### Volume per atom and formation energy of crystals of space group C2/c

In the following table, 17 crystals of space group C2/c are compared by their volume per atom and formation energy. These values come from calculations with PBE in VASP.

| crystal | volume per atom (Å³) | formation energy (eV/atom) |
|---|---|---|
| Al2SiO5 | 8.7 | −2.85 |
| Sc2GaN3 | 11.0 | −1.22 |
| Sc3AlInN5 | 11.2 | −1.25 |
| Si2GeO6 | 11.3 | −2.33 |
| HfTaMoC3 | 11.3 | −0.54 |
| YScSi2O7 | 12.6 | −3.20 |
| CrAsP3 | 15.9 | −0.18 |
| K2CO3 | 16.5 | −1.80 |
| NbFe2As12 | 18.5 | −0.17 |
| LaMn2Pt2As6 | 19.2 | −0.42 |
| BaNi2Pt2As6 | 19.4 | −0.53 |
| CuSbS2 | 21.9 | −0.22 |
| Sr2Ni2Sn | 23.8 | −0.28 |
| AgSbS2 | 24.7 | −0.20 |
| HfSnS4 | 25.3 | −0.81 |
| Sr2Cr2In | 29.3 | 0.32 |
| AuSbS2 | 30.2 | −0.17 |

Sr2Cr2In has the highest formation energy in the table (0.32 eV/atom), while the lowest formation energy belongs to YScSi2O7 (−3.20 eV/atom). There is a general tendency for the formation energy and the volume per atom to rise together, so a higher formation energy usually comes with a larger volume per atom. CrAsP3 departs from this tendency: its formation energy is higher than that of HfSnS4 (−0.18 eV/atom against −0.81 eV/atom), yet its volume per atom is smaller (15.9 Å³ against 25.3 Å³). If the table is split, the 3 crystals that contain silicon give a mean formation energy of −2.79 eV/atom, and the remaining crystals give −0.53 eV/atom.

The calculations describe the crystals as they would be, but they do not show whether all of them can be made. Some exist only on paper.